The 14 crystals that contain lead in the table are listed with their volume per atom and density. These were obtained from calculations with PET-MAD-S 1.6 in UPET 0.3.1. The column of mean atomic mass is derived from the formula and is not a result of the calculations.

<table>
<tr><th>crystal</th><th>structure</th><th>volume per atom (Å³)</th><th>density (g/cm³)</th><th>mean atomic mass (u)</th></tr>
<tr><td>Pb2TeSe</td><td>P4mm</td><td>32.977</td><td>7.8</td><td>155.2</td></tr>
<tr><td>Pb3TeSe2</td><td>C2/m</td><td>31.481</td><td>8.0</td><td>151.2</td></tr>
<tr><td>PbSe</td><td>zinc blende</td><td>39.784</td><td>6.0</td><td>143.1</td></tr>
<tr><td>Zr5CdPb3</td><td>P6_3/mcm</td><td>22.802</td><td>9.6</td><td>132.2</td></tr>
<tr><td>Pb2SeS</td><td>Pmm2</td><td>28.317</td><td>7.7</td><td>131.4</td></tr>
<tr><td>Pb2SeS</td><td>P4/nmm</td><td>28.161</td><td>7.7</td><td>131.4</td></tr>
<tr><td>SnPbSe2</td><td>Pmm2</td><td>28.907</td><td>6.9</td><td>121.0</td></tr>
<tr><td>LiPb</td><td>CsCl type</td><td>22.278</td><td>8.0</td><td>107.1</td></tr>
<tr><td>GeSnPbC</td><td>R3m</td><td>22.658</td><td>7.5</td><td>102.6</td></tr>
<tr><td>Si2Ge3Pb</td><td>I-4m2</td><td>24.563</td><td>5.4</td><td>80.2</td></tr>
<tr><td>TiSnPb2O6</td><td>Fm-3m</td><td>12.861</td><td>8.7</td><td>67.7</td></tr>
<tr><td>ZrPb3F10</td><td>Pmmm</td><td>14.000</td><td>7.6</td><td>64.5</td></tr>
<tr><td>Si9Pb</td><td>R3m</td><td>21.888</td><td>3.5</td><td>46.0</td></tr>
<tr><td>Si11Pb</td><td>Cm</td><td>21.541</td><td>3.3</td><td>43.0</td></tr>
</table>

A larger volume per atom generally goes with a higher mean atomic mass. Compare SnPbSe2 with Zr5CdPb3: the volume per atom is 28.907 Å³ and 22.802 Å³, so SnPbSe2 has the larger volume per atom. The mean atomic mass of SnPbSe2 (121.0 u) is nevertheless lower than that of Zr5CdPb3 (132.2 u). For the 6 crystals that contain selenium, the volume per atom averages 31.605 Å³, compared with 20.324 Å³ for all others. With volume per atom values of 22.278 Å³ and 21.888 Å³, LiPb and Si9Pb are nearly alike in this respect, yet their mean atomic mass is 107.1 u and 46.0 u, respectively. Highest value of volume per atom: PbSe, 39.784 Å³. Lowest value: TiSnPb2O6, 12.861 Å³.